Each row of the table below is one of 7 crystals of space group R3 that contain iodine. The columns give the shear modulus, bulk modulus, lattice parameter a and formation energy, which we calculated with PET-OMat-S+D3(BJ) in UPET.

<table>
<tr><th>crystal</th><th>shear modulus (GPa)</th><th>bulk modulus (GPa)</th><th>a (Å)</th><th>formation energy (eV/atom)</th></tr>
<tr><td>BiSbI6</td><td>7.1</td><td>11</td><td>7.4451</td><td>-0.7317</td></tr>
<tr><td>SnPbI6</td><td>6.0</td><td>12</td><td>7.5818</td><td>-0.7627</td></tr>
<tr><td>ZrZnI6</td><td>8.1</td><td>13</td><td>7.0838</td><td>-1.0661</td></tr>
<tr><td>Bi3SbI12</td><td>6.9</td><td>11</td><td>7.4786</td><td>-0.7596</td></tr>
<tr><td>TiPbI6</td><td>6.7</td><td>12</td><td>7.4402</td><td>-0.9952</td></tr>
<tr><td>BiSb3I12</td><td>7.2</td><td>11</td><td>7.4123</td><td>-0.7038</td></tr>
<tr><td>LaAsI6</td><td>6.0</td><td>11</td><td>7.5015</td><td>-1.1627</td></tr>
</table>

Of all the crystals, SnPbI6 had the largest lattice parameter a (7.5818 Å), while ZrZnI6 had the smallest (7.0838 Å). As a rule, a higher shear modulus went along with a smaller lattice parameter a in this table. The rule was a tendency, and it had exceptions. Not all crystals followed this. Compared with TiPbI6, BiSbI6 had a higher shear modulus, 7.1 GPa against 6.7 GPa, and still a larger lattice parameter a, 7.4451 Å against 7.4402 Å.